Crystals of space group Cm: effective hole mass and band gap

The table lists the effective hole mass and band gap of 10 crystals of space group Cm, calculated with PBEsol in VASP.

```json
[
  {"crystal": "Zn2MoSiO7", "hole mass (mₑ)": 2.00, "band gap (eV)": 2.287},
  {"crystal": "Mg6ZnCdO8", "hole mass (mₑ)": 1.14, "band gap (eV)": 2.067},
  {"crystal": "Zn5Te3Se2", "hole mass (mₑ)": 0.19, "band gap (eV)": 1.020},
  {"crystal": "Al4GaSb5", "hole mass (mₑ)": 0.15, "band gap (eV)": 0.924},
  {"crystal": "AlGa3InAs3P2", "hole mass (mₑ)": 0.15, "band gap (eV)": 0.883},
  {"crystal": "Al3In3As4P2", "hole mass (mₑ)": 0.16, "band gap (eV)": 0.877},
  {"crystal": "B5P4N", "hole mass (mₑ)": 0.29, "band gap (eV)": 0.671},
  {"crystal": "Al2GaIn2As5", "hole mass (mₑ)": 0.10, "band gap (eV)": 0.543},
  {"crystal": "Al2Ga2SbAs2P", "hole mass (mₑ)": 0.16, "band gap (eV)": 0.493},
  {"crystal": "GaIn4BP6", "hole mass (mₑ)": 0.13, "band gap (eV)": 0.415}
]
```

Crystals with a larger effective hole mass mostly have a larger band gap as well. B5P4N and Al4GaSb5 go against this tendency. The effective hole mass of B5P4N is larger (0.29 mₑ against 0.15 mₑ), yet its band gap is smaller: 0.671 eV against 0.924 eV. The effective hole mass is largest for Zn2MoSiO7 (2.00 mₑ) and smallest for Al2GaIn2As5 (0.10 mₑ). Splitting the table gives a mean effective hole mass of 1.11 mₑ for the 3 crystals that contain zinc and 0.16 mₑ for all others.